Below are 9 crystals of four elements. The columns give their Young's modulus, elastic constant C44 and minimum optical phonon frequency. These values come from MACE-MPA-0 calculations in MACE.

\begin{tabular}{lrrr}
\hline
crystal & Young's modulus (GPa) & C44 (GPa) & min. optical phonon at Γ (cm⁻¹) \\
\hline
Li2CdSi2Sn (R3m) & 59.0 & 20.14 & 57.02 \\
TiCdSO2 (P4/mmm) & 146.5 & 25.71 & -175.49 \\
Na2SrSnO4 (P-6m2) & 46.4 & 40.74 & 72.99 \\
TaNbMnMo3 (R3m) & 179.4 & 52.34 & 101.35 \\
Mn6GePbC2 (P4/mmm) & 165.2 & 56.12 & 77.16 \\
ZrCoMoSi2 (I-4m2) & 124.7 & 57.29 & 107.06 \\
Hf4AlCdC2 (P-6m2) & 186.5 & 66.20 & 43.70 \\
Ti2Mo2CN3 (P3m1) & 340.0 & 80.12 & 68.43 \\
MnFeCo2Ni4 (P-4m2) & 249.3 & 134.00 & 148.64 \\
\hline
\end{tabular}

Crystals with a higher Young's modulus mostly have a higher elastic constant C44 as well. This is a tendency, not a strict rule. TaNbMnMo3 and ZrCoMoSi2 go against this tendency. TaNbMnMo3 has the higher Young's modulus, 179.4 GPa against 124.7 GPa. Yet its elastic constant C44 is lower, 52.34 GPa against 57.29 GPa. Split the table by whether the crystals contain cadmium. The 3 that do have a mean elastic constant C44 of 37.35 GPa. The rest have 70.10 GPa. A negative value in this table stands for an imaginary phonon frequency. An imaginary frequency means that the structure is not stable in this form.